For 14 crystals of space group R3m that contain oxygen, effective electron mass, mean nearest-neighbour distance and effective hole mass were calculated with r2SCAN in VASP. The table sums up what came out.

| crystal | electron mass (mₑ) | mean nearest-neighbour distance (Å) | hole mass (mₑ) |
|---|---|---|---|
| WSiSn2O8 | 0.70 | 1.76 | 3.3 |
| YGe3H3O6 | 0.85 | 1.41 | 2.8 |
| BaSr2Nb2O8 | 0.45 | 2.00 | 2.6 |
| RbBrO3 | 0.74 | 1.95 | 2.3 |
| GaInO3 | 0.16 | 2.04 | 2.3 |
| AgNO3 | 0.89 | 1.53 | 2.1 |
| CsRbBr2O6 | 0.84 | 1.97 | 2.1 |
| AlBiO3 | 0.32 | 1.94 | 1.4 |
| BiFeO3 | 1.78 | 1.97 | 1.1 |
| KSiAsO | 0.40 | 2.03 | 1.1 |
| Mg2Zn2CdO5 | 0.27 | 1.98 | 0.9 |
| Zn3GaInO6 | 0.18 | 1.99 | 0.8 |
| Al4Cd2S7O | 0.27 | 2.30 | 0.8 |
| Zn3CdO4 | 0.12 | 1.99 | 0.4 |

Sorting by effective electron mass mostly sorts by mean nearest-neighbour distance in reverse: crystals with a larger effective electron mass generally show a smaller mean nearest-neighbour distance. The trend breaks for BiFeO3 and WSiSn2O8. With 1.78 mₑ against 0.70 mₑ, the effective electron mass of BiFeO3 is larger, while its mean nearest-neighbour distance of 1.97 Å is larger than the 1.76 Å of WSiSn2O8. The mean nearest-neighbour distance is largest for Al4Cd2S7O, at 2.30 Å, and smallest for YGe3H3O6, at 1.41 Å.